# Computed mean nearest-neighbour distance and surface energy for a set of films that contain gold

I calculated the mean nearest-neighbour distance and surface energy of 10 films that contain gold with r2SCAN, using VASP 6.6.1, and the values are collected below.

| crystal | crystal structure | film | mean nearest-neighbour distance (Å) | surface energy (J/m²) |
|---|---|---|---|---|
| Ca2AuN(010) | Cmcm | 9.7 Å | 2.510 | 0.7 |
| Cu3Au(111) | Cu3Au type | 8.6 Å | 2.587 | 1.3 |
| MgGaAu2(10-10) | P6_3/mmc | 7.6 Å | 2.645 | 1.2 |
| InAuSb2(11-20) | P3m1 | 4.3 Å | 2.672 | 0.4 |
| CuAgAu2Sn2(100) | Immm | 4.0 Å | 2.674 | 0.7 |
| CuAu3(111) | Cu3Au type | 9.2 Å | 2.767 | 1.0 |
| AgAu(11-20) | WC type | 7.1 Å | 2.787 | 1.1 |
| Ag5Au4(100) | I4/mmm | 8.6 Å | 2.831 | 1.1 |
| RbAuI3(100) | C2/m | 17.6 Å | 2.857 | 0.1 |
| LaAu2(10-11) | P6/mmm | 10.8 Å | 2.877 | 0.8 |

LaAu2(10-11) has the largest mean nearest-neighbour distance in the table (2.877 Å), and Ca2AuN(010) has the smallest mean nearest-neighbour distance (2.510 Å). Across these crystals, the mean nearest-neighbour distance shows no clear dependence on the surface energy.